Table of transverse speed of sound, Young's modulus and extinction coefficient at 589 nm for crystals with the cubic perovskite structure that contain oxygen

Below are the transverse speed of sound, Young's modulus and extinction coefficient at 589 nm of 7 crystals with the cubic perovskite structure that contain oxygen. All values were calculated with PBEsol using VASP.

```
crystal  transverse speed of sound (km/s)  Young's modulus (GPa)  extinction coefficient at 589 nm
MoPbO3                              2.454                 153.87                             2.364
HfGeO3                              3.275                 209.62                             0.277
ZrGeO3                              3.676                 183.51                             0.270
TiGeO3                              4.237                 231.40                             0.064
PbZrO3                              3.190                 212.57                             0.000
KTaO3                               4.290                 319.48                             0.000
LaGaO3                              3.848                 275.85                             0.000
```

The table shows a tendency for a higher extinction coefficient at 589 nm to go along with a lower Young's modulus. Against the tendency, HfGeO3 has a higher extinction coefficient at 589 nm than ZrGeO3 (0.277 against 0.270) and still a Young's modulus that is higher, 209.62 GPa against 183.51 GPa. Extinction coefficient at 589 nm rises at each step along TiGeO3 0.064, ZrGeO3 0.270, HfGeO3 0.277, where one element moves down its group.